**Computed gap between filled and empty levels and maximum atomic spin moment of point defects in crystals that contain nitrogen**

Calculations with PBE+D3(BJ) in CP2K gave the gap between filled and empty levels and maximum atomic spin moment of 8 point defects in crystals that contain nitrogen, which are listed in the table. Relaxed structures were taken from prior r2SCAN calculations.

| crystal | crystal structure | defect | gap between filled and empty levels (eV) | max. spin moment of an atom (μB) |
|---|---|---|---|---|
| SiGeN2O | P2_1 | 25% As | 0.9 | 0.92 |
| Al2GaInN4 | I-4 | Ga vacancy, cell of 39 atoms | 0.3 | 0.70 |
| AlBN2 | Pmc2_1 | Pb-doped, cell of 32 atoms | 0.2 | 0.32 |
| H4NF | P6_3mc | F vacancy, cell of 35 atoms | 0.0 | 0.27 |
| Al3P2N | P3m1 | Ge-doped, cell of 24 atoms | 0.0 | 0.44 |
| AlN | zinc blende | Ge-doped, cell of 32 atoms | 0.0 | 0.51 |
| Si5GeN8 | I-4 | 20% In | 0.0 | 0.17 |
| MgGeN2 | R-3m | Ag-doped, cell of 28 atoms | 0.0 | 0.21 |

The maximum atomic spin moment ranged from 0.17 μB for Si5GeN8 with 20% In to 0.92 μB for SiGeN2O with 25% As. Where the gap between filled and empty levels was larger, the maximum atomic spin moment was mostly larger too. An example that did not follow was Pb-doped AlBN2 against Ge-doped AlN. The gap between filled and empty levels was 0.2 eV for Pb-doped AlBN2 and 0.0 eV for Ge-doped AlN, yet the maximum atomic spin moment of Pb-doped AlBN2 (0.32 μB) was smaller than that of Ge-doped AlN (0.51 μB).